## The maximum atomic spin moment, formation energy and volume per atom of crystals of space group Cmcm that contain zinc

The table below lists the maximum atomic spin moment, formation energy and volume per atom of 18 crystals of space group Cmcm that contain zinc, all calculated with PBE in VASP 6.6.1.

| crystal | max. spin moment of an atom (μB) | formation energy (eV/atom) | volume per atom (Å³) |
|---|---|---|---|
| Rb2V2Zn5Sb2 | 0.5 | 0.19 | 27.17 |
| Rb2Zn4FeSb4 | 2.9 | -0.12 | 26.77 |
| Ca2ZnFe2Sn6 | 2.5 | -0.16 | 24.18 |
| La2MnZn4Pb | 3.7 | -0.29 | 22.48 |
| Sr2Zn4CrGe | 3.6 | -0.14 | 22.18 |
| CaZnIn3Co | 0.0 | -0.15 | 21.67 |
| La2Zn3Fe2Bi | 2.3 | -0.22 | 21.48 |
| La2Zn3Fe2Pb | 2.3 | -0.15 | 21.39 |
| La3ZnNi3 | 0.0 | -0.35 | 21.26 |
| La2Zn3Fe2Sn | 2.5 | -0.18 | 21.16 |
| BaMn2Zn3 | 3.4 | 0.04 | 20.55 |
| LaMn2Zn3 | 3.2 | -0.03 | 18.80 |
| Zn2Al4Co | 0.0 | -0.15 | 15.05 |
| Zn5FePt6B3 | 3.0 | -0.22 | 13.50 |
| Zn3Co5Ge2 | 1.0 | -0.04 | 13.17 |
| Zn6NiIr5B3 | 0.0 | -0.26 | 12.73 |
| Zn5Fe6CuB3 | 2.0 | -0.06 | 11.08 |
| Zn2Fe2C | 1.2 | 0.07 | 10.86 |

Comparing volume per atom with formation energy across the table reveals no clear pattern.